We calculated the elastic constant C44, volume per atom and shear modulus of 13 crystals of space group R3. The method was SevenNet-l3i5, and the program was SevenNet. The results are in the table. We did not calculate the mean atomic mass. We read it off the chemical formula.

```
crystal,mean atomic mass (u),C44 (GPa),volume per atom (Å³),shear modulus (GPa)
CdBiO3,74,25.89,15.1,30.42
ZrTiNi2O6,35,58.43,11.0,60.72
Ir8Si7Ge,113,32.98,13.7,35.15
Cd6Se5S,92,12.16,29.3,13.85
CoNi2WO6,46,52.19,10.9,59.94
Ru8Si7Ge,67,48.61,13.5,54.28
Al3InO6,29,94.51,9.7,105.53
ScAlGaInSe6,73,14.08,23.7,17.44
CdSbO3,56,27.45,14.1,30.27
Ni6IrRuSi6Ge2,60,36.44,12.5,32.91
LaFe2RuO6,45,40.61,12.1,41.11
YScAlBiO6,47,57.68,12.8,58.68
ZnCdGe2O6,42,19.63,11.1,41.34
```

The shear modulus ranged from 13.85 GPa for Cd6Se5S to 105.53 GPa for Al3InO6. Shear modulus and elastic constant C44 tended to rise together. A higher shear modulus usually came with a higher elastic constant C44. The tendency failed for ZnCdGe2O6 and Ni6IrRuSi6Ge2. ZnCdGe2O6 had a higher shear modulus (41.34 GPa against 32.91 GPa). But its elastic constant C44 of 19.63 GPa was lower than the 36.44 GPa of Ni6IrRuSi6Ge2.